**Calculated minimum direct gap, maximum zone-centre phonon frequency without LO shift and c-axis lattice thermal conductivity at 300 K of crystals of two elements**

This table holds calculated minimum direct gap, maximum zone-centre phonon frequency without LO shift and c-axis lattice thermal conductivity at 300 K for 8 crystals of two elements. The method is rev-vdW-DF2, the program VASP.

| crystal | structure | minimum direct gap (eV) | max. phonon at Γ, no LO shift (cm⁻¹) | c-axis lattice thermal conductivity at 300 K (W/(m K)) |
|---|---|---|---|---|
| BeSe | P-3m1 | 4.09 | 501.05 | 2.5 |
| BS | R-3m | 3.18 | 1030.78 | 6.1 |
| CdBr2 | R-3m | 2.73 | 159.31 | 0.7 |
| BeTe | R-3m | 2.69 | 465.14 | 2.0 |
| MgTe | R-3m | 2.00 | 250.46 | 1.4 |
| PtO2 | CdI2 type | 1.85 | 554.43 | 4.6 |
| MoSe2 | P6_3/mmc | 1.42 | 343.97 | 3.0 |
| NiO2 | CdI2 type | 0.96 | 633.50 | 2.9 |

The highest maximum zone-centre phonon frequency without LO shift in the table belongs to BS, 1030.78 cm⁻¹, the lowest to CdBr2, 159.31 cm⁻¹. A higher c-axis lattice thermal conductivity at 300 K tends to go with a higher maximum zone-centre phonon frequency without LO shift. Compare MoSe2 with BeSe: c-axis lattice thermal conductivity at 300 K 3.0 W/(m K) against 2.5 W/(m K), maximum zone-centre phonon frequency without LO shift 343.97 cm⁻¹ against 501.05 cm⁻¹. The c-axis lattice thermal conductivity at 300 K of MoSe2 is higher, and still its maximum zone-centre phonon frequency without LO shift is lower.